Calculated change in volume per atom and distance to the site's neighbours of point defects in crystals that contain gallium

This table holds calculated change in volume per atom and distance to the site's neighbours for 10 point defects in crystals that contain gallium. The method was SevenNet-l3i5, and the program was SevenNet.

| crystal | crystal structure | defect | change in volume (%) | mean distance to neighbours (Å) |
|---|---|---|---|---|
| GaIn3P4 | P-43m | 25% Te | 10.7 | 2.812 |
| GaAlSb2 | P-4m2 | 25% Cd | 2.7 | 2.806 |
| Al2Ga3InN6 | P-4m2 | 16.7% C | 1.7 | 2.005 |
| GaInSb2 | P-4m2 | Cd-doped, cell of 32 atoms | 1.2 | 2.833 |
| ThGa2 | I4_1/amd | 5% In, +1.6% biaxial strain in the (001) plane | 1.0 | 2.576 |
| Ga2Se3 | Cc | Hg-doped, cell of 50 atoms | 0.6 | 2.698 |
| YScGa4N6 | Cm | 5.56% C | 0.5 | 2.149 |
| Ga2In3As3P2 | R3m | 11.1% Si | -0.1 | 2.512 |
| AlGa4InAs6 | P3m1 | 4.17% S | -0.4 | 2.523 |
| GaTe | NiAs type | Zn-doped, cell of 36 atoms | -0.5 | 2.933 |

- The distance to the site's neighbours gives no useful guide to the change in volume per atom for these crystals.
- The change in volume per atom spans from -0.5 % for Zn-doped GaTe to 10.7 % for GaIn3P4 with 25% Te.
- Distance to the site's neighbours: 2.812 Å for GaIn3P4 with 25% Te, 2.833 Å for Cd-doped GaInSb2. Change in volume per atom: 10.7 % and 1.2 %. Close in the first, clearly apart in the second.